For 8 crystals of space group P-6m2 that contain selenium, lattice parameter a, maximum zone-centre phonon frequency without LO shift, formation energy and minimum optical phonon frequency were calculated with SevenNet-0, using SevenNet. The table gives the results.

| crystal | a (Å) | max. phonon at Γ, no LO shift (cm⁻¹) | formation energy (eV/atom) | min. optical phonon at Γ (cm⁻¹) |
|---|---|---|---|---|
| Ta2SeC | 3.24 | 361 | -0.477 | 75.10 |
| Ti4TeSe3 | 3.47 | 254 | -0.982 | 73.13 |
| ZrTaSe2 | 3.42 | 244 | -0.500 | 38.75 |
| TaCdSe2 | 3.45 | 258 | -0.626 | 37.03 |
| MgPbSeS | 3.97 | 308 | -0.842 | 26.40 |
| TaPbSe2 | 3.48 | 238 | -0.661 | 17.57 |
| HgPb5Se2S4 | 5.13 | 243 | -0.387 | 12.43 |
| AlGaIn2Se6 | 4.28 | 323 | -0.501 | -77.03 |

Sorting by lattice parameter a brings out an inverse trend. A larger lattice parameter a generally means a lower minimum optical phonon frequency. Ti4TeSe3 and ZrTaSe2 go against this. Ti4TeSe3 has the larger lattice parameter a (3.47 Å against 3.42 Å), yet its minimum optical phonon frequency is higher: 73.13 cm⁻¹ against 38.75 cm⁻¹. Of the crystals listed, 4 contain tantalum. For them the lattice parameter a averages 3.40 Å. The remaining crystals average 4.21 Å. 5.13 Å for HgPb5Se2S4 is the largest lattice parameter a listed. The smallest is 3.24 Å, for Ta2SeC. Any negative value among the phonon frequencies stands for an imaginary frequency. The structure is then not stable in this form.